Elastic constant C12, Poisson's ratio and lattice parameter a in a set of crystals of space group P3m1 that contain palladium

The table below lists the elastic constant C12, Poisson's ratio and lattice parameter a of 13 crystals of space group P3m1 that contain palladium, all calculated with EAM in LAMMPS.

```
crystal    C12 (GPa)  Poisson's ratio   a (Å)
Fe2Co5Pd3     152.52            0.355  2.6211
NiPd          121.89            0.353  2.6664
Co3Ni2Pd5     152.35            0.357  2.6626
Fe2NiPd       131.32            0.358  2.6130
CoPdPt        198.74            0.366  2.6882
FeCoPd        130.47            0.356  2.6295
CoNiPd        122.65            0.344  2.6219
NiPdPt        181.02            0.369  2.6841
CoNi2Pd       134.35            0.337  2.5886
Co11Pd3       158.03            0.356  2.5936
Co2Ni3Pd      126.58            0.333  2.5628
Fe3NiPdPt     155.86            0.358  4.0803
Co3Ni2Pd      129.45            0.337  2.5672
```

The highest Poisson's ratio belongs to NiPdPt (0.369). The lowest Poisson's ratio belongs to Co2Ni3Pd (0.333). On the whole, the lattice parameter a goes up with the Poisson's ratio: where the Poisson's ratio is higher, the lattice parameter a tends to be larger too. The tendency does not hold everywhere. Compare Fe2NiPd and NiPd: the Poisson's ratio is 0.358 for Fe2NiPd and 0.353 for NiPd, while the lattice parameter a is 2.6130 Å for Fe2NiPd and 2.6664 Å for NiPd, so the lattice parameter a of Fe2NiPd is smaller.